**Data on mean nearest-neighbour distances for crystals that contain silicon**

Using SevenNet at the SevenNet-l3i5 level, we calculated the mean nearest-neighbour distances of 14 crystals that contain silicon. The table summarizes the results. The column of mean atomic mass is derived from the formula alone.

| crystal | structure | mean atomic mass (u) | mean nearest-neighbour distance (Å) |
|---|---|---|---|
| Si2GeO6 | C222 | 25.0 | 1.637 |
| Si7SnC8 | P3m1 | 25.7 | 1.908 |
| SiGeO4 | C2/m | 27.5 | 1.818 |
| Si2GeC | R3m | 35.2 | 2.049 |
| ZrTi3Si8 | Cm | 38.3 | 2.511 |
| CoNi4Si10 | I4/m | 38.3 | 2.331 |
| Si4GeSnC2 | Pm | 41.0 | 1.945 |
| TiMoSi2 | Pmn2_1 | 50.0 | 2.510 |
| CoNiSiGe | Pmc2_1 | 54.6 | 2.317 |
| Si3Sn2C | P321 | 55.6 | 2.100 |
| HfSiC2 | P3m1 | 57.6 | 1.986 |
| NbMoSi2Ge2 | Cm | 65.0 | 2.676 |
| Zr2TiWSi4 | Pm | 65.8 | 2.542 |
| Pd3PtSi2Ge2 | Pm | 89.5 | 2.509 |

A larger mean nearest-neighbour distance mostly goes with a higher mean atomic mass. ZrTi3Si8 departs from this trend: its mean nearest-neighbour distance of 2.511 Å exceeds the 1.986 Å of HfSiC2, yet its mean atomic mass of 38.3 u is lower than the 57.6 u of HfSiC2. The largest mean nearest-neighbour distance belongs to NbMoSi2Ge2 (2.676 Å), the smallest to Si2GeO6 (1.637 Å). The mean nearest-neighbour distance of TiMoSi2, 2.510 Å, is close to that of Pd3PtSi2Ge2, 2.509 Å. Their mean atomic masses, 50.0 u and 89.5 u, are not.